**Crystals of three elements: density, minimum direct gap and mean nearest-neighbour distance**

The density, minimum direct gap and mean nearest-neighbour distance listed here for 15 crystals of three elements are calculated values (r2SCAN, GPAW 26.7.0).

```json
[
  {"crystal": "SrCN2 (R-3m)", "density (g/cm³)": 3.1, "minimum direct gap (eV)": 4.5, "mean nearest-neighbour distance (Å)": 1.5799},
  {"crystal": "AlB3N4 (P-43m)", "density (g/cm³)": 3.4, "minimum direct gap (eV)": 4.2, "mean nearest-neighbour distance (Å)": 1.6387},
  {"crystal": "SiGeO4 (Pnc2)", "density (g/cm³)": 5.4, "minimum direct gap (eV)": 4.1, "mean nearest-neighbour distance (Å)": 1.7842},
  {"crystal": "ZrGeO4 (P2_1)", "density (g/cm³)": 6.0, "minimum direct gap (eV)": 3.9, "mean nearest-neighbour distance (Å)": 1.9050},
  {"crystal": "KClF4 (I4/mcm)", "density (g/cm³)": 2.5, "minimum direct gap (eV)": 4.0, "mean nearest-neighbour distance (Å)": 1.9699},
  {"crystal": "ZnPtO3 (Cmcm)", "density (g/cm³)": 10.0, "minimum direct gap (eV)": 1.9, "mean nearest-neighbour distance (Å)": 2.0156},
  {"crystal": "ZrHf2O6 (Immm)", "density (g/cm³)": 9.3, "minimum direct gap (eV)": 4.1, "mean nearest-neighbour distance (Å)": 2.1906},
  {"crystal": "SrHfO3 (cubic perovskite)", "density (g/cm³)": 7.4, "minimum direct gap (eV)": 4.6, "mean nearest-neighbour distance (Å)": 2.2318},
  {"crystal": "ZnBeSe2 (R3m)", "density (g/cm³)": 4.8, "minimum direct gap (eV)": 2.9, "mean nearest-neighbour distance (Å)": 2.2907},
  {"crystal": "ScNiP (half-Heusler)", "density (g/cm³)": 4.9, "minimum direct gap (eV)": 1.4, "mean nearest-neighbour distance (Å)": 2.4490},
  {"crystal": "NaCu2Br3 (Cmcm)", "density (g/cm³)": 4.1, "minimum direct gap (eV)": 1.8, "mean nearest-neighbour distance (Å)": 2.6115},
  {"crystal": "Rb2SeCl6 (Fm-3m)", "density (g/cm³)": 3.0, "minimum direct gap (eV)": 2.9, "mean nearest-neighbour distance (Å)": 2.6691},
  {"crystal": "LiBeBi (P4/nmm)", "density (g/cm³)": 6.4, "minimum direct gap (eV)": 0.7, "mean nearest-neighbour distance (Å)": 2.7449},
  {"crystal": "LiInSe2 (I4/mcm)", "density (g/cm³)": 4.9, "minimum direct gap (eV)": 1.9, "mean nearest-neighbour distance (Å)": 2.7632},
  {"crystal": "CaCd2Sb2 (P-3m1)", "density (g/cm³)": 5.9, "minimum direct gap (eV)": 0.6, "mean nearest-neighbour distance (Å)": 2.9530}
]
```

Crystals with a larger mean nearest-neighbour distance tend to have a smaller minimum direct gap. An exception: SrHfO3 has a larger mean nearest-neighbour distance than ZrGeO4 (2.2318 Å against 1.9050 Å), yet its minimum direct gap is larger (4.6 eV against 3.9 eV).

Likewise, LiInSe2 has a larger mean nearest-neighbour distance than ScNiP (2.7632 Å vs. 2.4490 Å), while its minimum direct gap is larger (1.9 eV vs. 1.4 eV). Mean minimum direct gap: 3.7 eV for the 5 crystals that contain oxygen, 2.5 eV for the remaining ones. The minimum direct gap is largest for SrHfO3 (4.6 eV) and smallest for CaCd2Sb2 (0.6 eV).